Listed below are the calculated defect formation energy, outward shift of the neighbours and density of states near the Fermi level of 8 point defects in crystals that contain gallium. The calculations were done with PBEsol in VASP.

```
crystal    crystal structure                                             defect  defect formation energy (eV)  mean outward shift of neighbours (Å)  DOS within 0.4 eV of the Fermi level (states/eV per atom)
AlGa2PN2                P3m1         Ga vacancy (site 1 of 4), cell of 35 atoms                         -0.53                                   0.5                                                      0.087
AlGa4PN4                 R3m         Ga vacancy (site 1 of 4), cell of 29 atoms                         -0.23                                   0.0                                                      0.074
Mg2GaNi3                R-3m                Ga-on-Ni antisite, cell of 24 atoms                         -0.07                                   0.0                                                      0.486
GaInTe2                 R-3m                Ga-on-Te antisite, cell of 28 atoms                          0.68                                  -0.2                                                      0.354
Al2Ga2PN3               P3m1  Ga-on-Al antisite (next to 1 N), cell of 32 atoms                          0.69                                   0.0                                                      0.061
Ga2PN                   P3m1                        N vacancy, cell of 35 atoms                          1.72                                  -0.1                                                      0.154
GaInAsN                 P3m1                       As vacancy, cell of 35 atoms                          1.79                                  -0.2                                                      0.107
GaBi             zinc blende                       Bi vacancy, cell of 31 atoms                          2.27                                  -0.9                                                      0.387
```

In most cases, a larger outward shift of the neighbours goes together with a lower defect formation energy. The trend does not hold for the N vacancy in Ga2PN and the Ga-on-Te antisite in GaInTe2. Although the N vacancy in Ga2PN has the larger outward shift of the neighbours of the two (-0.1 Å against -0.2 Å), its defect formation energy is higher than that of the Ga-on-Te antisite in GaInTe2 (1.72 eV against 0.68 eV). The highest defect formation energy in the table belongs to the Bi vacancy in GaBi, with 2.27 eV, and the lowest defect formation energy to the Ga vacancy in AlGa2PN2, with -0.53 eV. If the table is split into the 3 crystals that contain aluminium and the others, the mean defect formation energy is -0.02 eV for the first group and 1.28 eV for the second.

The defects are neutral, and their energies refer to atoms exchanged with the pure elements.